### Calculated net spin moment per atom, Fermi velocity and degree of spin polarisation near the Fermi level of crystals that contain manganese

Each row is one of 7 crystals that contain manganese. The columns give the net spin moment per atom, Fermi velocity and degree of spin polarisation near the Fermi level. These were calculated in VASP 6.6.1 with optB86b-vdW. The structures come from an earlier relaxation with PBEsol.

| crystal | net moment per atom (μB) | mean Fermi velocity (×10⁵ m/s) | degree of spin polarisation (%) |
|---|---|---|---|
| MnTe (wurtzite) | 2.46 | 1.30 | 72 |
| MnAl2Fe (P4/mmm) | 0.61 | 2.69 | 57 |
| VMnAsP (P3m1) | 0.40 | 2.24 | 2 |
| MnPt3 (Cu3Au type) | 1.05 | 4.10 | 28 |
| MnFeCoPt (P4mm) | 2.11 | 2.75 | 39 |
| MnCo (CsCl type) | 2.00 | 3.00 | 79 |
| MnAu2 (I4/mmm) | 1.32 | 7.80 | 5 |

In this table, the degree of spin polarisation near the Fermi level does not follow the Fermi velocity in any clear way. The largest value of the Fermi velocity is 7.80 ×10⁵ m/s, for MnAu2. The smallest is 1.30 ×10⁵ m/s, for MnTe.